We calculate work function and surface energy for 11 films that contain boron with PBE, using GPAW, and list them below.

\begin{tabular}{lrrrr}
\hline
crystal & crystal structure & film & work function (eV) & surface energy (J/m²) \\
\hline
B3AsN2(100) & C2/m & 16.2 Å & 4.77 & 0.2 \\
B2PN(11-20) & R3m & 10.2 Å & 4.75 & 0.4 \\
ZnRuB4(110) & Pmm2 & 9.8 Å & 4.26 & 0.9 \\
YB6(111) & Pm-3m & 7.1 Å & 4.71 & 1.4 \\
TiTaB2(10-10) & R-3m & 5.6 Å & 4.04 & 2.2 \\
ScNbB2(100) & Pmn2\_1 & 6.3 Å & 3.50 & 2.6 \\
TiB(001) & Pnma & 6.9 Å & 3.63 & 3.1 \\
LaB12(001) & Fm-3m & 3.8 Å & 4.90 & 3.1 \\
FeCoB2(010) & Amm2 & 8.6 Å & 4.75 & 3.2 \\
MnB(001) & Pnma & 8.2 Å & 4.81 & 3.2 \\
WB(001) & Cmcm & 7.8 Å & 4.60 & 3.4 \\
\hline
\end{tabular}

Of all entries, LaB12(001) has the largest work function, 4.90 eV, and ScNbB2(100) the smallest, 3.50 eV. Knowing the work function of a crystal here says little about its surface energy. The surface energy of YB6(111), 1.4 J/m², differs clearly from that of FeCoB2(010), 3.2 J/m², although their work functions are close (4.71 eV and 4.75 eV).